**Density, mean nearest-neighbour distance and formation energy of crystals that contain silicon: calculated values**

Scope: 9 crystals that contain silicon. Quantities: density, mean nearest-neighbour distance and formation energy. Method: SevenNet-0, run in SevenNet 0.13.0. The mean atomic mass is not a calculated result. It follows from the chemical formula.

```json
[
  {"crystal": "TiReSi", "structure": "P-62m", "density (g/cm³)": 10.0, "mean atomic mass (u)": 87, "mean nearest-neighbour distance (Å)": 2.531, "formation energy (eV/atom)": -0.76},
  {"crystal": "WSi2", "structure": "P6_422", "density (g/cm³)": 9.7, "mean atomic mass (u)": 80, "mean nearest-neighbour distance (Å)": 2.574, "formation energy (eV/atom)": -0.38},
  {"crystal": "Si5Sn3", "structure": "R3m", "density (g/cm³)": 4.0, "mean atomic mass (u)": 62, "mean nearest-neighbour distance (Å)": 2.449, "formation energy (eV/atom)": 0.15},
  {"crystal": "ZrTiSiGe", "structure": "Pmm2", "density (g/cm³)": 5.8, "mean atomic mass (u)": 60, "mean nearest-neighbour distance (Å)": 2.690, "formation energy (eV/atom)": -0.62},
  {"crystal": "Cd2SiSnN4", "structure": "Pc", "density (g/cm³)": 6.3, "mean atomic mass (u)": 53, "mean nearest-neighbour distance (Å)": 1.972, "formation energy (eV/atom)": -0.15},
  {"crystal": "Cr3Si", "structure": "Pm-3n", "density (g/cm³)": 6.6, "mean atomic mass (u)": 46, "mean nearest-neighbour distance (Å)": 2.326, "formation energy (eV/atom)": -0.44},
  {"crystal": "CoNiSi2", "structure": "P2_1", "density (g/cm³)": 6.5, "mean atomic mass (u)": 43, "mean nearest-neighbour distance (Å)": 2.322, "formation energy (eV/atom)": -0.56},
  {"crystal": "CoNiSi4", "structure": "Imma", "density (g/cm³)": 4.9, "mean atomic mass (u)": 38, "mean nearest-neighbour distance (Å)": 2.316, "formation energy (eV/atom)": -0.44},
  {"crystal": "TiSi5C6", "structure": "P3m1", "density (g/cm³)": 3.3, "mean atomic mass (u)": 22, "mean nearest-neighbour distance (Å)": 1.901, "formation energy (eV/atom)": -0.28}
]
```

Sorting by mean atomic mass shows a tendency: a higher mean atomic mass is usually paired with a larger mean nearest-neighbour distance. Compare TiReSi and ZrTiSiGe. The mean atomic mass is 87 u for TiReSi and 60 u for ZrTiSiGe, and the mean nearest-neighbour distance is 2.531 Å for TiReSi and 2.690 Å for ZrTiSiGe. The crystal with the higher mean atomic mass thus has the smaller mean nearest-neighbour distance, against the tendency. The mean nearest-neighbour distance ranges from 1.901 Å for TiSi5C6 to 2.690 Å for ZrTiSiGe.